## Results for sheets that contain antimony: ionisation energy and energy above the bulk

Using VASP 6.6.1 at the HSE06+D3 level, we calculated the ionisation energy and energy above the bulk of 6 sheets that contain antimony. The results are tabulated below.

```
crystal           form  ionisation energy (eV)  energy above the bulk (J/m²)
GeSbTe3       2 layers                   5.023                          0.22
SbSe2     single layer                   5.473                          0.27
SiSbTe3       2 layers                   5.075                          0.21
InSbS     single layer                   5.793                          0.21
Sb2Te2Se      2 layers                   5.118                          0.25
SbS2          2 layers                   5.191                          0.39
```

In this table, the ionisation energy and the energy above the bulk show no clear relationship. The 3 crystals that contain tellurium have a mean ionisation energy of 5.072 eV, compared with 5.486 eV for the rest.